For 11 crystals that contain oxygen, I calculated the band gap and mean nearest-neighbour distance with PBEsol as implemented in Quantum ESPRESSO. The results are collected in the following table.

| crystal | structure | band gap (eV) | mean nearest-neighbour distance (Å) |
|---|---|---|---|
| SrO | CsCl type | 2.72 | 2.667 |
| CaZrSnPbO6 | F-43m | 3.22 | 2.205 |
| BaNb2PbO6 | P4/mmm | 0.00 | 2.194 |
| ZrTiSn2O6 | Fm-3m | 1.71 | 2.134 |
| HfO2 | P2_12_12 | 3.80 | 2.053 |
| Li5PO | F-43m | 0.74 | 2.049 |
| La2PtSiO6 | R-3 | 0.00 | 1.965 |
| MgZrAl2O6 | P4/mmm | 1.95 | 1.954 |
| Hf2TiSiO8 | Imm2 | 2.29 | 1.878 |
| YV2BiO8 | I-4m2 | 2.74 | 1.815 |
| BaHfSi3O9 | P-6c2 | 4.78 | 1.739 |

I obtain the largest mean nearest-neighbour distance for SrO, with 2.667 Å, and the smallest for BaHfSi3O9, with 1.739 Å. For these crystals, knowing the mean nearest-neighbour distance says little about the band gap. Band gaps calculated with PBEsol are usually smaller than measured ones.